We report the calculated volume per atom, formation energy, elastic constant C11 and shear modulus of 18 crystals that contain zirconium. All values come from PBE runs in VASP 6.6.1.

```json
[
  {"crystal": "ZrSiO4 (F-43m)", "volume per atom (Å³)": 23.8, "formation energy (eV/atom)": -3.0412, "C11 (GPa)": 121, "shear modulus (GPa)": 20},
  {"crystal": "ZrC (zinc blende)", "volume per atom (Å³)": 16.5, "formation energy (eV/atom)": -0.3096, "C11 (GPa)": 175, "shear modulus (GPa)": 37},
  {"crystal": "ZrZn2 (cubic Laves)", "volume per atom (Å³)": 16.9, "formation energy (eV/atom)": -0.2788, "C11 (GPa)": 175, "shear modulus (GPa)": 54},
  {"crystal": "Zr2NiPtSn2 (R3m)", "volume per atom (Å³)": 20.7, "formation energy (eV/atom)": -0.8472, "C11 (GPa)": 215, "shear modulus (GPa)": 67},
  {"crystal": "Zr2Co2SbP (R3m)", "volume per atom (Å³)": 17.2, "formation energy (eV/atom)": -0.8351, "C11 (GPa)": 245, "shear modulus (GPa)": 76},
  {"crystal": "ZrCoAs (half-Heusler)", "volume per atom (Å³)": 16.6, "formation energy (eV/atom)": -0.8795, "C11 (GPa)": 270, "shear modulus (GPa)": 81},
  {"crystal": "Mg2ZrGeO6 (R3)", "volume per atom (Å³)": 10.9, "formation energy (eV/atom)": -2.5939, "C11 (GPa)": 278, "shear modulus (GPa)": 75},
  {"crystal": "Ca2ZrTiO6 (P4/mmm)", "volume per atom (Å³)": 13.0, "formation energy (eV/atom)": -3.1029, "C11 (GPa)": 283, "shear modulus (GPa)": 91},
  {"crystal": "ZrCoP (half-Heusler)", "volume per atom (Å³)": 15.4, "formation energy (eV/atom)": -0.9864, "C11 (GPa)": 289, "shear modulus (GPa)": 82},
  {"crystal": "ZrSiO (P4/nmm)", "volume per atom (Å³)": 13.4, "formation energy (eV/atom)": -1.8016, "C11 (GPa)": 315, "shear modulus (GPa)": 112},
  {"crystal": "CaZrSO2 (P4/mmm)", "volume per atom (Å³)": 17.6, "formation energy (eV/atom)": -2.6216, "C11 (GPa)": 316, "shear modulus (GPa)": 62},
  {"crystal": "Ba2ZrTaO6 (P4/mmm)", "volume per atom (Å³)": 14.6, "formation energy (eV/atom)": -3.0698, "C11 (GPa)": 316, "shear modulus (GPa)": 90},
  {"crystal": "ZrHfGeO6 (P3m1)", "volume per atom (Å³)": 10.5, "formation energy (eV/atom)": -2.5820, "C11 (GPa)": 320, "shear modulus (GPa)": 73},
  {"crystal": "ZrAlC2 (P4/mmm)", "volume per atom (Å³)": 11.8, "formation energy (eV/atom)": -0.0156, "C11 (GPa)": 343, "shear modulus (GPa)": 100},
  {"crystal": "ZrMoN2 (P-3m1)", "volume per atom (Å³)": 11.2, "formation energy (eV/atom)": -0.8411, "C11 (GPa)": 444, "shear modulus (GPa)": 178},
  {"crystal": "Zr2HfN3 (I4/mmm)", "volume per atom (Å³)": 12.0, "formation energy (eV/atom)": -1.7632, "C11 (GPa)": 452, "shear modulus (GPa)": 153},
  {"crystal": "Zr3CN2 (I4/mmm)", "volume per atom (Å³)": 12.5, "formation energy (eV/atom)": -1.5193, "C11 (GPa)": 455, "shear modulus (GPa)": 164},
  {"crystal": "ZrNbC2 (P4/mmm)", "volume per atom (Å³)": 12.1, "formation energy (eV/atom)": -0.7630, "C11 (GPa)": 495, "shear modulus (GPa)": 190}
]
```

The elastic constant C11 spans from 121 GPa for ZrSiO4 to 495 GPa for ZrNbC2. A higher shear modulus mostly goes with a higher elastic constant C11. ZrCoAs departs from this trend: its shear modulus of 81 GPa exceeds the 62 GPa of CaZrSO2, yet its elastic constant C11 of 270 GPa is lower than the 316 GPa of CaZrSO2. Averaged over the 3 crystals that contain nitrogen, the elastic constant C11 is 450 GPa. The remaining crystals average 277 GPa.